For 6 crystals that contain tin, the Fermi velocity, density and density of states near the Fermi level listed here come from calculations with r2SCAN, carried out in VASP 6.6.1.

```
crystal,structure,mean Fermi velocity (×10⁵ m/s),density (g/cm³),DOS within 0.2 eV of the Fermi level (states/eV per atom)
InSn,P3m1,10.1,7.2,0.5
MnNiRhSn,F-43m,4.2,9.5,0.7
Cu2AuSn,P-6m2,10.0,10.4,0.4
SnSb,zinc blende,4.6,5.0,1.0
Ag3Sn,Imm2,10.5,9.7,0.3
ScPd2Sn,Heusler,5.3,8.9,0.5
```

- SnSb has the lowest density in the table (5.0 g/cm³), and Cu2AuSn the highest (10.4 g/cm³).
- As a rule, crystals with a higher density of states near the Fermi level here have a lower density, though the pattern is not without exceptions.
- The trend does not always hold. MnNiRhSn has a higher density of states near the Fermi level than InSn (0.7 states/eV per atom against 0.5 states/eV per atom), yet its density is higher: 9.5 g/cm³ compared with 7.2 g/cm³.